## Minimum direct gaps of crystals of space group I-42d

The minimum direct gaps given below for 6 crystals of space group I-42d come from calculations with PBE+D3(BJ) in CP2K. All structures were relaxed with r2SCAN before these calculations. Unlike the other columns, the mean atomic mass comes straight from the chemical formula and was not calculated.

```
crystal,mean atomic mass (u),minimum direct gap (eV)
GaAgSe2,84,0.361
LiInS2,46,2.212
GaAgTe2,108,0.311
AgGaS2,60,1.082
LiInSe2,70,1.628
LiInTe2,94,1.387
```

The mean atomic mass tends to run against the minimum direct gap, being lower for most crystals whose minimum direct gap is larger. A counterexample is LiInSe2, whose minimum direct gap (1.628 eV) is larger than that of AgGaS2 (1.082 eV) but whose mean atomic mass (70 u) is higher than the value for AgGaS2 (60 u). Averaged over the 3 crystals that contain indium, the minimum direct gap is 1.742 eV, whereas the remaining crystals average 0.585 eV. At one end of the range sits LiInS2, whose minimum direct gap is 2.212 eV, and at the other end sits GaAgTe2, with 0.311 eV. Each step down the group decreases the minimum direct gap, as the series LiInS2 2.212 eV, LiInSe2 1.628 eV, LiInTe2 1.387 eV shows.